## Computed work function and density of states near the Fermi level for a set of films with (10-10) faces

Table 1 gives calculated values of work function and density of states near the Fermi level for 12 films with (10-10) faces. The calculations used r2SCAN and were run in VASP 6.6.1. Before these calculations, all structures had been relaxed with PBE.

| crystal | crystal structure | film | work function (eV) | DOS within 0.2 eV of the Fermi level (states/eV per atom) |
|---|---|---|---|---|
| Zr2HfN3(10-10) | P-3m1 | 11.2 Å | 3.8 | 0.337 |
| Ti2CrN3(10-10) | P-3m1 | 7.8 Å | 3.8 | 0.463 |
| NbReSi(10-10) | P-62m | 17.8 Å | 4.5 | 0.506 |
| MoGe(10-10) | P6/mmm | 15.6 Å | 4.2 | 0.580 |
| CoAg(10-10) | R-3m | 4.7 Å | 4.5 | 0.602 |
| TaW2(10-10) | P-3m1 | 11.8 Å | 4.2 | 0.641 |
| Co(10-10) | P6_3/mmc | 4.3 Å | 4.9 | 0.769 |
| Cu5W(10-10) | P6_322 | 11.7 Å | 4.2 | 0.770 |
| CuPt(10-10) | R-3m | 4.7 Å | 5.3 | 0.832 |
| VN(10-10) | NiAs type | 4.8 Å | 4.4 | 0.858 |
| NiSb(10-10) | NiAs type | 6.9 Å | 4.8 | 0.888 |
| Ni2Pd(10-10) | CdI2 type | 6.9 Å | 4.7 | 1.054 |

Averaged over the 3 crystals that contain nitrogen, the work function is 4.0 eV. For the rest of the table the mean is 4.6 eV. Where the density of states near the Fermi level is higher, the work function is usually larger as well. A counterexample is found in Cu5W(10-10) and NbReSi(10-10). With 0.770 states/eV per atom against 0.506 states/eV per atom, Cu5W(10-10) has the higher density of states near the Fermi level. With 4.2 eV against 4.5 eV, its work function is still smaller than that of NbReSi(10-10). The comparison of VN(10-10) with Co(10-10) gives a further counterexample. Although VN(10-10) has a higher density of states near the Fermi level than Co(10-10) (0.858 states/eV per atom against 0.769 states/eV per atom), its work function is smaller (4.4 eV against 4.9 eV).